The table lists the density, mean nearest-neighbour distance and formation energy of 14 crystals that contain nickel, calculated with r2SCAN in the unnamed code. Mean atomic mass is derived from the formula, not from the calculations.

```
crystal	structure	mean atomic mass (u)	density (g/cm³)	mean nearest-neighbour distance (Å)	formation energy (eV/atom)
NiPbO2	Cmcm	74.47	8.022	1.97	-1.016
KYNiO3	Imm2	39.12	5.032	2.03	-2.181
BaNiO2	Cmcm	57.01	6.038	2.08	-2.063
FeNi3Si8	Cmmm	38.05	4.949	2.29	-0.359
Ni2AsBr	P-4m2	68.05	6.110	2.32	-0.054
NiAg2GeSe4	Pmn2_1	82.87	5.844	2.39	-0.177
Al2Ni3Cu	P4/mmm	48.93	7.112	2.45	-0.455
K2NiCl4	P4/mmm	39.81	2.317	2.49	-1.632
NiPtRu3Si5	P4mm	69.74	9.290	2.50	-0.443
Ni2Mo	Immm	71.11	9.828	2.52	-0.043
HfNi3	P6_3/mmc	88.64	11.705	2.53	-0.501
La2NiSiSe6	P4/mmm	83.84	6.147	2.59	-1.055
ZrInCdNi2	Cmmm	87.17	8.526	2.59	-0.217
Ni3Pd3Sn2	Pm	91.59	10.590	2.64	-0.253
```

Ni3Pd3Sn2 has the largest mean nearest-neighbour distance in the table, 2.64 Å, and NiPbO2 the smallest, 1.97 Å. Crystals with a higher mean atomic mass mostly have a larger mean nearest-neighbour distance as well. One exception is NiPbO2 against K2NiCl4: NiPbO2 has the higher mean atomic mass (74.47 u against 39.81 u), yet its mean nearest-neighbour distance is smaller (1.97 Å against 2.49 Å). KYNiO3 and K2NiCl4 have nearly the same mean atomic mass (39.12 u and 39.81 u) but clearly different mean nearest-neighbour distances (2.03 Å and 2.49 Å).